# Computed elastic constant C12, Poisson's ratio, Debye temperature and lattice parameter a for crystals with the Heusler structure

The elastic constant C12, Poisson's ratio, Debye temperature and lattice parameter a reported here for 9 crystals with the Heusler structure are calculated values. They were obtained with UPET, using PET-OMat-S.

```
crystal	C12 (GPa)	Poisson's ratio	elastic Debye temperature (K)	a (Å)
Ac2ZnHg	35	0.34	132	7.98
LiAlAg2	60	0.29	304	6.34
MgScAg2	65	0.36	243	6.76
LiAl2Rh	106	0.31	446	6.03
Al2RhOs	134	0.26	469	6.02
TiMnRh2	160	0.39	294	6.14
Ta2OsW	169	0.30	341	6.42
Mn2ReSn	213	0.42	253	6.08
Mn2ReSi	235	0.36	404	5.76
```

The lattice parameter a is largest for Ac2ZnHg (7.98 Å) and smallest for Mn2ReSi (5.76 Å). The Debye temperatures and lattice parameters a in the table are broadly anticorrelated: crystals with a higher Debye temperature mostly show a smaller lattice parameter a. Counter to this tendency, the lattice parameter a of Ta2OsW (6.42 Å) is larger than that of Mn2ReSn (6.08 Å), even though the Debye temperature of Ta2OsW is higher (341 K vs 253 K). Averaged over the 3 crystals that contain manganese, the lattice parameter a is 5.99 Å. For the other crystals, the average is 6.59 Å.